The table lists the maximum gap near the Fermi level and change in volume per atom of 10 point defects in crystals that contain carbon, all calculated with PBEsol in the unnamed plane-wave code.

```
crystal  crystal structure                                             defect  max. gap near the Fermi level (eV)  change in volume (%)
SnC                 P6_3mc  6.25% V, +0.8% biaxial strain in the (0001) plane                                0.68                 -0.90
CdCN2                 R-3m                                           12.5% Ga                                1.63                 -2.68
AgBC4N4              P-43m                          P-doped, cell of 40 atoms                                3.51                  2.12
CaC2                  C2/m                         Ge-doped, cell of 72 atoms                                0.85                  0.99
CuCSN                  R3m                                           12.5% Cd                                1.20                  4.86
VGaC2                   Cm                                              20% W                                0.31                  1.62
Hf2CN4               P-3m1                         Zr-doped, cell of 28 atoms                                2.38                  0.21
Si5SnC6               P3m1                         Sb-doped, cell of 48 atoms                                1.27                 -0.19
SiC            zinc blende                         Nb-doped, cell of 54 atoms                                1.28                  1.23
Si4SnC5                 Cm                         Sb-doped, cell of 50 atoms                                0.95                 -0.12
```

P-doped AgBC4N4 reaches the largest maximum gap near the Fermi level in the table (3.51 eV), while VGaC2 with 20% W has the smallest (0.31 eV). Knowing the maximum gap near the Fermi level of a crystal here says little about its change in volume per atom. The 4 crystals that contain nitrogen have a mean maximum gap near the Fermi level of 2.18 eV, the others one of 0.89 eV.